Bulk moduli of crystals of two elements

Below are bulk moduli of 10 crystals of two elements, calculated with PBEsol+D3(BJ) using the unnamed code. Only the mean atomic mass is not calculated. It is fixed by the formula.

| crystal | bulk modulus (GPa) | mean atomic mass (u) |
|---|---|---|
| YB6 (CaB6 type) | 183 | 22.0 |
| ZrB2 (AlB2 type) | 262 | 37.6 |
| CoAl (CsCl type) | 207 | 43.0 |
| ZrAl3 (I4/mmm) | 117 | 43.0 |
| BaAl4 (I4/mmm) | 60 | 49.1 |
| NaBr (rock salt) | 25 | 51.4 |
| TiCo (CsCl type) | 211 | 53.4 |
| NbN (rock salt) | 352 | 53.5 |
| TiAs (P6_3/mmc) | 142 | 61.4 |
| NiAs (NiAs type) | 167 | 66.8 |

NbN and NaBr mark the two ends of the range in bulk modulus, with 352 GPa and 25 GPa. The bulk modulus and the mean atomic mass of these crystals vary independently, as far as the table shows.